Using VASP 6.6.1 at the PW91 level, we have calculated the elastic constant C44 and minimum optical phonon frequency of 14 crystals of three elements, and the table below sets them side by side.

| crystal | C44 (GPa) | min. optical phonon at Γ (cm⁻¹) |
|---|---|---|
| Na3LiI4 (P-43m) | 3.6 | 29 |
| Na3LiBr4 (P-43m) | 5.2 | 44 |
| MgZnSe2 (R-3m) | 13.4 | 38 |
| Na3AuO (Pm-3m) | 18.8 | 79 |
| ScInSe3 (P6_3/mmc) | 21.0 | 22 |
| SiSn2Pb (P-4m2) | 24.6 | 34 |
| HfSiC2 (P-4m2) | 27.2 | 216 |
| Si7Ge8Sn (P-4m2) | 60.6 | 44 |
| ZrPtGe (half-Heusler) | 72.1 | 169 |
| HfPtGe (half-Heusler) | 76.1 | 164 |
| TiNiGe (half-Heusler) | 91.2 | 234 |
| AlCu2Ru (Heusler) | 95.8 | 177 |
| ZrHf3N4 (Pm-3m) | 121.3 | 143 |
| ScInN2 (P4/mmm) | 126.3 | 146 |

In most cases, a crystal with a higher elastic constant C44 also has a higher minimum optical phonon frequency, though this should be read as a tendency rather than a strict rule. Looking closely, ZrHf3N4 and HfSiC2 do not fit the pattern. The elastic constant C44 is 121.3 GPa for ZrHf3N4 and 27.2 GPa for HfSiC2, while the minimum optical phonon frequency is 143 cm⁻¹ for ZrHf3N4 and 216 cm⁻¹ for HfSiC2, so the minimum optical phonon frequency of ZrHf3N4 is lower.

Splitting the table into the 3 crystals that contain sodium and those that do not, we find mean values of the elastic constant C44 of 9.2 GPa and 66.3 GPa respectively. The elastic constant C44 ranges from 3.6 GPa for Na3LiI4 up to 126.3 GPa for ScInN2.